Calculated quantities: defect formation energy and density of states near the Fermi level. Set: 6 strontium vacancies. Method: PBE. Program: CP2K.

```
crystal,crystal structure,defect,defect formation energy (eV),DOS within 0.4 eV of the Fermi level (states/eV per atom)
SrAl4,I4/mmm,"Sr vacancy, cell of 24 atoms",2.65,0.3
Sr2CuO3,Immm,"Sr vacancy, cell of 29 atoms",5.54,0.2
SrPd2,cubic Laves,"Sr vacancy, cell of 23 atoms",-0.29,0.5
Sr2TiTaO6,P4/mmm,"Sr vacancy, cell of 29 atoms",2.83,0.1
SrAg2,Imma,"Sr vacancy, cell of 23 atoms",1.37,0.4
Sr3Hg2,P4/mbm,"Sr vacancy (4-fold site), cell of 29 atoms",0.84,0.8
```

On the whole, defect formation energy decreases as density of states near the Fermi level increases. Entries with a higher density of states near the Fermi level mostly show a lower defect formation energy. The Sr vacancy in Sr2CuO3 and the Sr vacancy in Sr2TiTaO6 deviate from this tendency. The Sr vacancy in Sr2CuO3 has the higher density of states near the Fermi level of the two (0.2 states/eV per atom against 0.1 states/eV per atom), yet its defect formation energy is higher than that of the Sr vacancy in Sr2TiTaO6 (5.54 eV against 2.83 eV). The highest density of states near the Fermi level in the table belongs to the Sr vacancy in Sr3Hg2 (0.8 states/eV per atom), the lowest to the Sr vacancy in Sr2TiTaO6 (0.1 states/eV per atom). The defects are neutral. Their energies refer to atoms exchanged with the pure elements.